The minimum direct gaps of 9 crystals of three elements follow. They were calculated with VASP 6.6.1, using DD-PBE0. The crystal structures were relaxed beforehand with a different method, r2SCAN. The mean atomic mass is taken directly from the formula.

| crystal | structure | mean atomic mass (u) | minimum direct gap (eV) |
|---|---|---|---|
| CaHfO3 | P6_3/mmc | 53.31 | 5.81 |
| Zn2HgS3 | R3m | 71.25 | 1.58 |
| MgZn2S3 | R3m | 41.87 | 3.82 |
| HfPbO3 | P6_3/mmc | 86.74 | 4.24 |
| LaAlO3 | R-3c | 42.78 | 5.78 |
| LaAlSe3 | R-3c | 80.56 | 1.11 |
| SrHfO3 | P6_3/mmc | 62.82 | 5.88 |
| Zn2BeS3 | R3m | 39.33 | 4.18 |
| GaAlAs2 | Pmn2_1 | 61.64 | 1.66 |

Sorting by minimum direct gap gives no clear order in the mean atomic mass.